# Computed densities of states near the Fermi level for crystals of two elements

The densities of states near the Fermi level reported here for 9 crystals of two elements are calculated values. I obtained them with MS2, as implemented in VASP, and list them in the table. Before these calculations, I had relaxed all structures with PBEsol. Unlike the other columns, the mean atomic mass is not a result of the calculations but is fixed by the formula.

| crystal | mean atomic mass (u) | DOS within 0.2 eV of the Fermi level (states/eV per atom) |
|---|---|---|
| Mn3Sn (I4/mmm) | 71 | 0.492 |
| TaO2 (rutile) | 71 | 0.389 |
| ReO2 (rutile) | 73 | 0.627 |
| TiN (rock salt) | 31 | 0.390 |
| Ba3P (P6_3/mcm) | 111 | 1.041 |
| Al4Cu (I4/mmm) | 34 | 0.334 |
| CoNi5 (C2/m) | 59 | 0.387 |
| CrTe (NiAs type) | 90 | 0.597 |
| LaGa2 (P6/mmm) | 93 | 0.529 |

The density of states near the Fermi level ranges from 0.334 states/eV per atom for Al4Cu to 1.041 states/eV per atom for Ba3P. The mean atomic mass and the density of states near the Fermi level broadly go together in this table. A higher mean atomic mass usually comes with a higher density of states near the Fermi level. An exception is CoNi5: its mean atomic mass of 59 u is higher than that of TiN (31 u), but its density of states near the Fermi level is lower, 0.387 states/eV per atom compared with 0.390 states/eV per atom.